### Calculated density and mean nearest-neighbour distance for crystals of four elements

For 7 crystals of four elements, the density and mean nearest-neighbour distance were calculated at the PET-OMat-S level using UPET. The results are collected in the following table. The mean atomic mass column is derived from the formula of each crystal, not calculated.

```
crystal      structure  density (g/cm³)  mean nearest-neighbour distance (Å)  mean atomic mass (u)
VMo2Si2N5          R3m             6.79                               1.9864                  36.9
TiGeSnC           Pmm2             5.27                               2.2200                  62.8
Cu2ZnSnS4        P-42c             4.48                               2.3377                  54.9
Al4NiPtRu2        R-3m             8.77                               2.5359                  70.5
Na3VSb2Cl2        Fmm2             3.33                               2.5848                  54.3
Cd3HgSe2S2          Cm             5.59                               2.6145                  95.0
Ga2In4SbAs5         C2             5.28                               2.6149                  91.3
```

The mean nearest-neighbour distance ranges from 1.9864 Å for VMo2Si2N5 to 2.6149 Å for Ga2In4SbAs5. In general, the higher the mean atomic mass, the larger the mean nearest-neighbour distance, although the trend is not strict. Compare TiGeSnC and Na3VSb2Cl2: the mean atomic mass is 62.8 u for TiGeSnC and 54.3 u for Na3VSb2Cl2, so TiGeSnC has the higher mean atomic mass. Its mean nearest-neighbour distance, however, is smaller: 2.2200 Å against 2.5848 Å.